**Crystals that contain germanium: band gap and effective electron mass**

For 15 crystals that contain germanium, the band gap and effective electron mass are given in the following table. The values were obtained from calculations with MS2 in VASP 6.6.1. A different method, PBEsol, had been used to relax the crystal structures before these calculations were made. It should be kept in mind that the mean atomic mass follows from the formula and is not a result of the calculations.

| crystal | structure | mean atomic mass (u) | band gap (eV) | electron mass (mₑ) |
|---|---|---|---|---|
| Hf3GeO8 | C2/m | 61.3 | 2.68 | 0.526 |
| HfSi4GeN8 | Pm | 34.0 | 3.00 | 0.524 |
| GeSn5N8 | Pm | 55.6 | 0.47 | 0.117 |
| Ge2SiN4 | P2_1/m | 32.8 | 3.06 | 0.309 |
| Ge2SnN4 | P2_1/m | 45.7 | 1.37 | 0.177 |
| Zr3GeO8 | C2/m | 39.5 | 2.58 | 0.621 |
| MgGeN2 | P3m1 | 31.2 | 0.32 | 0.117 |
| MgGeN2 | Pna2_1 | 31.2 | 2.99 | 0.240 |
| Ge5SnN8 | Pm | 42.4 | 1.79 | 0.206 |
| HfSi2GeO8 | I-4m2 | 36.3 | 1.92 | 0.372 |
| SiGe2SnO8 | Immm | 35.0 | 2.30 | 0.252 |
| Si3GeO8 | C2/m | 23.7 | 4.47 | 0.434 |
| GeO2 | P3_121 | 34.9 | 3.77 | 0.400 |
| GeSn3O8 | C2/m | 46.4 | 1.26 | 0.188 |
| TiGe2O6 | C2 | 32.1 | 4.49 | 1.226 |

When the crystals are compared in pairs, the one with the larger band gap usually also has the larger effective electron mass. The trend does not hold everywhere. Compared with Zr3GeO8, Ge2SiN4 has a larger band gap (3.06 eV against 2.58 eV), but its effective electron mass is smaller (0.309 mₑ against 0.621 mₑ).

A second case of this kind is given by MgGeN2 (Pna2_1) and HfSi2GeO8. The band gap is 2.99 eV for MgGeN2 (Pna2_1) and 1.92 eV for HfSi2GeO8, so it is larger for MgGeN2 (Pna2_1). The effective electron mass, however, is 0.240 mₑ for MgGeN2 (Pna2_1) and 0.372 mₑ for HfSi2GeO8, which means that it is smaller for MgGeN2 (Pna2_1). For the 5 crystals that contain tin, the effective electron mass averages 0.188 mₑ. The remaining crystals average 0.477 mₑ.